This table contains mean nearest-neighbour distance, density and band gap of 7 crystals with the zinc-blende structure, computed at the MS-B86bl level with VASP.

<table>
<tr><th>crystal</th><th>mean nearest-neighbour distance (Å)</th><th>density (g/cm³)</th><th>band gap (eV)</th></tr>
<tr><td>HgS</td><td>2.585</td><td>7.263</td><td>0.00</td></tr>
<tr><td>InAs</td><td>2.664</td><td>5.415</td><td>0.00</td></tr>
<tr><td>GaP</td><td>2.371</td><td>4.076</td><td>1.86</td></tr>
<tr><td>BeO</td><td>1.659</td><td>2.953</td><td>7.35</td></tr>
<tr><td>GaAs</td><td>2.481</td><td>5.110</td><td>0.45</td></tr>
<tr><td>TiN</td><td>1.993</td><td>4.214</td><td>0.00</td></tr>
<tr><td>GaN</td><td>1.958</td><td>6.018</td><td>1.70</td></tr>
</table>

Where the band gap is larger, the mean nearest-neighbour distance is usually smaller. Not all crystals follow this pattern. For GaAs, the band gap is 0.45 eV and thus larger than the 0.00 eV of TiN, while the mean nearest-neighbour distance of GaAs (2.481 Å) is larger than that of TiN (1.993 Å). No monotonic trend in band gap is found down the group in the series GaN 1.70 eV, GaP 1.86 eV, GaAs 0.45 eV, in which only one element is varied.